You'll find 9 crystals of space group Pmmm that contain tellurium listed below together with their maximum zone-centre phonon frequency without LO shift, minimum optical phonon frequency and lattice parameter a, each calculated with MACE-MPA-0 using MACE.

```
crystal,"max. phonon at Γ, no LO shift (cm⁻¹)",min. optical phonon at Γ (cm⁻¹),a (Å)
Zr2SiGeTe8,204.2,-51,3.9832
W3TeO12,954.1,-61,3.8548
Ge3SnTe4,141.8,-75,4.3059
Cd3Ge3Te5S,177.5,-160,4.2188
Mg3SiTe,471.6,-149,4.3616
Cd2Pb2Te3Se,130.3,-68,4.3953
Zn2Pb2Te3Se,145.2,-90,4.2700
MoTe3O12,843.9,-213,3.8318
CaCuTeO,345.5,-177,4.0810
```

The table suggests that the maximum zone-centre phonon frequency without LO shift tends to be lower in crystals whose lattice parameter a is larger, at least as a rule. The trend breaks down for Mg3SiTe and Cd3Ge3Te5S. Although Mg3SiTe has the larger lattice parameter a of the two (4.3616 Å and 4.2188 Å), its maximum zone-centre phonon frequency without LO shift is higher than that of Cd3Ge3Te5S (471.6 cm⁻¹ and 177.5 cm⁻¹). Cd2Pb2Te3Se has the largest lattice parameter a in the table, at 4.3953 Å, and MoTe3O12 the smallest, at 3.8318 Å. The 3 crystals that contain oxygen have a mean lattice parameter a of 3.9225 Å, compared with 4.2558 Å for the rest.

Where the table lists a phonon frequency below zero, the mode is in fact imaginary, so the structure would not be stable in this form.